The table contains 17 films that contain magnesium. For each crystal it shows the ionisation energy, minimum direct gap and electron affinity, calculated with PBE in VASP.

| crystal | crystal structure | film | ionisation energy (eV) | minimum direct gap (eV) | electron affinity (eV) |
|---|---|---|---|---|---|
| MgZrN2(11-20) | R-3m | 8.0 Å | 3.8 | 0.84 | 2.970 |
| Mg6SiGeSn(100) | Imm2 | 9.2 Å | 3.8 | 0.39 | 3.393 |
| MgCdO2(110) | P4/mmm | 4.6 Å | 4.3 | 1.93 | 3.869 |
| Mg2SiSnN4(100) | I-4 | 4.7 Å | 4.4 | 0.86 | 3.675 |
| Mg4ZnO5(001) | Immm | 22.6 Å | 4.6 | 1.83 | 2.805 |
| MgO(110) | rock salt | 22.5 Å | 4.7 | 2.11 | 2.542 |
| MgSiN2(11-20) | R3m | 4.6 Å | 5.0 | 1.36 | 3.784 |
| Mg2ZnO3(010) | C2/m | 9.1 Å | 5.2 | 1.49 | 3.669 |
| MgSiAs2(010) | Pna2_1 | 8.4 Å | 5.3 | 1.40 | 4.024 |
| MgTe(10-10) | P6_422 | 6.5 Å | 5.3 | 2.20 | 3.399 |
| MgZnO2(100) | Ama2 | 4.9 Å | 5.4 | 1.82 | 3.529 |
| MgZn4Te4Se(100) | Imm2 | 4.4 Å | 5.5 | 1.89 | 3.575 |
| MgZn4Se4S(11-20) | R3m | 8.1 Å | 5.9 | 2.09 | 3.784 |
| MgZn3O4(010) | Cm | 6.6 Å | 5.9 | 1.79 | 4.144 |
| MgZn3SeS3(11-20) | R3m | 5.9 Å | 6.0 | 2.56 | 3.467 |
| MgHf2O5(010) | Cmcm | 10.3 Å | 7.1 | 3.54 | 3.549 |
| MgF2(101) | rutile | 7.7 Å | 8.3 | 5.89 | 2.428 |

For the 3 crystals that contain nitrogen, the mean ionisation energy is 4.4 eV, compared with 5.5 eV for the others. Crystals with a higher ionisation energy mostly have a larger minimum direct gap as well. This is a tendency, not a strict rule. Compare MgSiAs2(010) and MgCdO2(110). MgSiAs2(010) has the higher ionisation energy, 5.3 eV against 4.3 eV. Its minimum direct gap, however, is smaller: 1.40 eV against 1.93 eV. The tendency also fails for MgZn3O4(010) and MgO(110). MgZn3O4(010) has the higher ionisation energy of the two (5.9 eV and 4.7 eV), yet the minimum direct gap of MgZn3O4(010), 1.79 eV, is smaller than the 2.11 eV of MgO(110).